Calculated elastic constant C12, elastic constant C13 and mean nearest-neighbour distance in crystals that contain oxygen

Calculations with MACE-MPA-0 in MACE gave elastic constant C12, elastic constant C13 and mean nearest-neighbour distance for 11 crystals that contain oxygen. The table collects the results. Mean atomic masses come from the chemical formula alone.

| crystal | C12 (GPa) | mean atomic mass (u) | C13 (GPa) | mean nearest-neighbour distance (Å) |
|---|---|---|---|---|
| Sr2TiRuO6 (I4/m) | 107 | 42 | 117.5 | 2.114 |
| ScGa3O6 (P-3m1) | 160 | 35 | 110.2 | 1.980 |
| Sr3HfTi2O9 (P-3m1) | 102 | 45 | 103.2 | 2.137 |
| LaAlGa2O6 (R3) | 141 | 40 | 92.7 | 1.994 |
| CsGaRe2O6 (P4/mmm) | 98 | 67 | 81.8 | 2.019 |
| HfAl2SnO6 (R3) | 144 | 45 | 77.8 | 1.980 |
| TiBiO3 (R3m) | 79 | 61 | 74.3 | 2.047 |
| MgZn2Cd2O5 (R3m) | 74 | 46 | 73.4 | 2.035 |
| LaLuScAlO6 (R3) | 101 | 48 | 59.0 | 2.043 |
| ScGaN2O8 (P-4) | 16 | 23 | 32.9 | 1.478 |
| SiO2 (P3_121) | 1 | 20 | 12.0 | 1.626 |

A higher elastic constant C13 mostly goes with a higher elastic constant C12. This is a tendency, not a strict rule. Compare Sr3HfTi2O9 with HfAl2SnO6. The elastic constant C13 of Sr3HfTi2O9 is higher: 103.2 GPa against 77.8 GPa. The elastic constant C12 of Sr3HfTi2O9 is lower: 102 GPa against 144 GPa. At 160 GPa, ScGa3O6 has the highest elastic constant C12 in the table. At the other end stands SiO2, with 1 GPa. The mean elastic constant C12 is 129 GPa for crystals that contain aluminium. There are 3 of them. The remaining crystals average 80 GPa.